Maximum atomic spin moment, maximum gap near the Fermi level, distance to the site's neighbours and substitution energy of point defects in crystals that contain gallium

The table below lists 16 point defects in crystals that contain gallium with their maximum atomic spin moment, maximum gap near the Fermi level, distance to the site's neighbours and substitution energy, all calculated with PBE in the unnamed plane-wave code.

\begin{tabular}{lrrrrrr}
\hline
crystal & crystal structure & defect & max. spin moment of an atom (μB) & max. gap near the Fermi level (eV) & mean distance to neighbours (Å) & substitution energy (eV) \\
\hline
Mg3AlGaO6 & R3m & N-doped, cell of 44 atoms & 0.52 & 1.78 & 1.858 & 4.346 \\
Al3Ga2InN6 & P1 & Fe-doped, cell of 36 atoms & 3.44 & 1.11 & 1.992 & 3.721 \\
AlGaB4N6 & Cm & Sn-doped, cell of 72 atoms & 0.19 & 2.68 & 2.024 & 7.983 \\
Al3GaO6 & Cm & Zn-doped, cell of 40 atoms & 0.10 & 3.70 & 2.090 & 3.022 \\
YGa2N3 & P3m1 & Zn-doped, cell of 24 atoms & 0.16 & 1.02 & 2.096 & 2.177 \\
AlGa3O6 & R3 & Zn-doped, cell of 40 atoms & 0.09 & 2.90 & 2.102 & 2.886 \\
Sc2GaInO6 & Cm & F-doped, cell of 30 atoms & 0.15 & 2.33 & 2.135 & 0.434 \\
InGaZnO4 & R3m & N-doped, cell of 28 atoms & 0.43 & 0.80 & 2.157 & 4.890 \\
GaN & wurtzite & Er-doped, cell of 36 atoms & 2.90 & 0.88 & 2.178 & -0.674 \\
AlGa2N3 & P6\_3mc & Pb-doped, cell of 36 atoms & 0.17 & 1.12 & 2.280 & 4.237 \\
Al2GaInO6 & Cm & Hg-doped, cell of 30 atoms & 0.19 & 1.62 & 2.311 & 7.837 \\
Ga3InO6 & Cm & P-doped, cell of 30 atoms & 0.33 & 0.67 & 2.317 & 4.726 \\
Sc3GaO6 & R-3 & Pb-doped, cell of 40 atoms & 0.15 & 2.25 & 2.321 & 7.674 \\
ScGaO3 & Cm & Hg-doped, cell of 30 atoms & 0.16 & 2.21 & 2.359 & 8.993 \\
Al3GaIn2N6 & P3m1 & Si-doped, cell of 36 atoms & 0.22 & 0.40 & 2.418 & 4.603 \\
Ga2TeS2 & I4\_1md & Pb-doped, cell of 30 atoms & 0.18 & 1.01 & 2.843 & 1.497 \\
\hline
\end{tabular}

There is a general tendency for the maximum atomic spin moment to be smaller in crystals whose maximum gap near the Fermi level is larger. Compare N-doped Mg3AlGaO6 with Pb-doped Ga2TeS2. Although the maximum gap near the Fermi level of N-doped Mg3AlGaO6 (1.78 eV) is larger than that of Pb-doped Ga2TeS2 (1.01 eV), the maximum atomic spin moment of N-doped Mg3AlGaO6 (0.52 μB) is larger than that of Pb-doped Ga2TeS2 (0.18 μB). Among these crystals, Fe-doped Al3Ga2InN6 has the largest maximum atomic spin moment, at 3.44 μB, and Zn-doped AlGa3O6 the smallest maximum atomic spin moment, at 0.09 μB. We treat the defects as neutral, and we take the pure elements as the reservoir for atoms that are added or removed.